VASP 6.6.1 was used to compute the elastic constant C33 and shear modulus of 12 crystals of two elements with PBEsol. The table collects the results.

```json
[
  {"crystal": "PdRu", "structure": "P4/mmm", "C33 (GPa)": 373, "shear modulus (GPa)": 127.6},
  {"crystal": "TaPt", "structure": "P4/nmm", "C33 (GPa)": 373, "shear modulus (GPa)": 89.0},
  {"crystal": "CoCu", "structure": "WC type", "C33 (GPa)": 330, "shear modulus (GPa)": 72.8},
  {"crystal": "Ta2Nb3", "structure": "R-3m", "C33 (GPa)": 266, "shear modulus (GPa)": 53.1},
  {"crystal": "In2O3", "structure": "R-3c", "C33 (GPa)": 210, "shear modulus (GPa)": 63.3},
  {"crystal": "SiSn", "structure": "P6_3mc", "C33 (GPa)": 131, "shear modulus (GPa)": 38.4},
  {"crystal": "LaTe", "structure": "NiAs type", "C33 (GPa)": 100, "shear modulus (GPa)": 25.6},
  {"crystal": "IrF3", "structure": "R-3c", "C33 (GPa)": 98, "shear modulus (GPa)": 29.2},
  {"crystal": "Li3Ga2", "structure": "R-3m", "C33 (GPa)": 94, "shear modulus (GPa)": 36.5},
  {"crystal": "BeH2", "structure": "P3_121", "C33 (GPa)": 89, "shear modulus (GPa)": 25.6},
  {"crystal": "SiO2", "structure": "P4_32_12", "C33 (GPa)": 45, "shear modulus (GPa)": 39.8},
  {"crystal": "K3Sb", "structure": "P6_3/mmc", "C33 (GPa)": 29, "shear modulus (GPa)": 6.8}
]
```

- PdRu has the highest shear modulus in the table, at 127.6 GPa. K3Sb has the lowest, at 6.8 GPa.
- In most cases, the crystal with the higher elastic constant C33 also has the higher shear modulus.
- Not every crystal fits. LaTe has a higher elastic constant C33 than SiO2, 100 GPa against 45 GPa. Yet its shear modulus is lower, 25.6 GPa against 39.8 GPa.